This table covers 14 films that contain carbon. The work function and surface energy shown for each were calculated with PBE, with VASP as the code.

\begin{tabular}{lrrrr}
\hline
crystal & crystal structure & film & work function (eV) & surface energy (J/m²) \\
\hline
Zr6CN5(100) & C2/m & 4.9 Å & 2.9 & 2.6 \\
Zr2CN(110) & P4/mmm & 11.6 Å & 2.9 & 1.4 \\
Ti6CN5(010) & C2/m & 13.6 Å & 3.0 & 2.6 \\
Nb3CN2(010) & Immm & 8.8 Å & 3.3 & 1.3 \\
Hf4CN3(010) & C2/m & 6.5 Å & 3.5 & 3.0 \\
Zr2SnC(11-20) & P6\_3/mmc & 8.4 Å & 3.5 & 1.9 \\
Hf2CN(010) & C2/m & 4.9 Å & 3.5 & 3.4 \\
ZrTaCN(11-20) & R3m & 4.8 Å & 3.6 & 2.9 \\
TiTaNbC3(110) & I4mm & 8.9 Å & 3.7 & 1.5 \\
Hf2VC3(100) & C2/m & 13.5 Å & 4.0 & 1.4 \\
TaC(110) & rock salt & 9.5 Å & 4.0 & 3.2 \\
TaNbC2(010) & C2/m & 4.7 Å & 4.1 & 3.3 \\
SiGePbC(11-20) & R3m & 7.7 Å & 4.2 & 0.7 \\
SiGe2C3(010) & Cm & 4.8 Å & 4.6 & 1.0 \\
\hline
\end{tabular}

The highest surface energy in the table belongs to Hf2CN(010) (3.4 J/m²), and the lowest to SiGePbC(11-20) (0.7 J/m²). The work function and the surface energy appear unrelated in this table, at least in any clear way.